Poisson's ratio, Young's modulus and transverse speed of sound calculated for crystals of space group Amm2

This table reports the Poisson's ratio, Young's modulus and transverse speed of sound of 8 crystals of space group Amm2, calculated with MACE-MPA-0 using MACE.

| crystal | Poisson's ratio | Young's modulus (GPa) | transverse speed of sound (km/s) |
|---|---|---|---|
| Ti3VCN3 | 0.232 | 433.2 | 5.649 |
| ZrHfAl4O10 | 0.312 | 180.1 | 3.745 |
| Li8TiSnO8 | 0.278 | 107.9 | 3.738 |
| Ba3LaTaAl3O12 | 0.265 | 207.3 | 3.514 |
| SrCaRu2O6 | 0.306 | 175.3 | 3.382 |
| TiAl2CoNi2 | 0.347 | 144.9 | 2.962 |
| Ti2Co5Ir | 0.330 | 190.9 | 2.700 |
| Ni2Pd3PtSi3 | 0.348 | 161.6 | 2.466 |

Across the table, the transverse speed of sound ranges from 2.466 km/s for Ni2Pd3PtSi3 to 5.649 km/s for Ti3VCN3. Moving to entries with a higher transverse speed of sound, one usually finds that the Poisson's ratio is lower. Compared with Ba3LaTaAl3O12, ZrHfAl4O10 has a higher transverse speed of sound (3.745 km/s vs. 3.514 km/s) and still a higher Poisson's ratio (0.312 vs. 0.265), contrary to the trend.